# A table of films that contain indium with band gap, work function and surface energy

The band gap, work function and surface energy below are computed values. We got them with PBE in SIESTA, for 19 films that contain indium.

```
crystal         crystal structure    film  band gap (eV)  work function (eV)  surface energy (J/m²)
Ca2InN(001)                  Cmcm  10.0 Å           0.00               2.669                  0.675
Mg5In(10-10)                P-62m   4.8 Å           0.00               2.951                  0.829
In2Ni(101)                 I4/mcm   8.4 Å           0.00               4.013                  0.771
LuInCu2(110)              Heusler   7.0 Å           0.00               3.638                  1.427
In2CN(11-20)                 R-3m  10.0 Å           0.00               4.426                  1.207
In2Ni3Bi2(110)               C2/m   8.0 Å           0.00               3.996                  0.910
InBi(110)             zinc blende  19.4 Å           0.00               3.939                  0.286
YScIn2N4(010)                C2/m   5.0 Å           0.00               3.529                  2.101
In3Pd2(0001)                P-3m1  11.3 Å           0.00               3.993                  0.895
InMo3Te3(0001)             P6_3/m  11.5 Å           0.00               4.364                  0.807
YScInN3(100)                 Imm2   8.4 Å           0.00               3.472                  2.210
In2Au(110)           antifluorite  11.8 Å           0.00               4.017                  0.589
ScInN2(110)                P4/mmm  11.5 Å           0.00               3.756                  0.930
La3In(111)             Cu3Au type   8.8 Å           0.00               2.418                  0.841
InAgAu3(11-20)               P3m1   6.9 Å           0.00               4.380                  0.862
InAlSb2(010)                   Cm   8.6 Å           0.00               4.155                  0.309
ZnIn2(101)                 I4/mcm   8.7 Å           0.00               3.732                  0.558
InAg3(111)             Cu3Au type   7.3 Å           0.00               4.267                  0.702
Sr4In2PN(010)                Amm2   7.9 Å           0.00               2.021                  0.684
```

The work function doesn't tell you much about the surface energy here. They aren't related in any clear way. The surface energy runs from 0.286 J/m² for InBi(110) up to 2.210 J/m² for YScInN3(100).